Films with (10-10) faces: computed mean nearest-neighbour distance and surface energy

The following table holds the mean nearest-neighbour distance and surface energy of 11 films with (10-10) faces. All values come from calculations with r2SCAN in the unnamed code.

```
crystal,crystal structure,film,mean nearest-neighbour distance (Å),surface energy (J/m²)
ZnS(10-10),P6_3mc,4.4 Å,2.1783,0.9
Ti2GaC(10-10),P6_3/mmc,10.5 Å,2.2395,2.7
CoNiSi4(10-10),R-3m,4.4 Å,2.2544,1.9
Hf2AlN(10-10),P6_3/mmc,13.7 Å,2.3751,2.6
NiCu(10-10),R-3m,6.4 Å,2.4100,2.3
AlGaInAs3(10-10),P6_3mc,3.5 Å,2.4313,0.5
Ni2Cu7(10-10),P-31m,15.0 Å,2.4550,2.1
Cu3AuSn4(10-10),P-3m1,7.2 Å,2.5723,0.8
CdSe(10-10),wurtzite,3.8 Å,2.5779,0.3
InAs(10-10),wurtzite,11.2 Å,2.6095,0.5
CsIBr2(10-10),R-3m,14.8 Å,2.9695,0.1
```

Among the crystals, Ti2GaC(10-10) reaches the highest surface energy with 2.7 J/m², while CsIBr2(10-10) shows the lowest surface energy with 0.1 J/m². Sorting by mean nearest-neighbour distance, we find that the surface energy mostly falls as the mean nearest-neighbour distance rises. A comparison of Hf2AlN(10-10) and ZnS(10-10) runs against this tendency. Hf2AlN(10-10) has the larger mean nearest-neighbour distance of the two (2.3751 Å against 2.1783 Å), while its surface energy (2.6 J/m²) is higher than that of ZnS(10-10) (0.9 J/m²).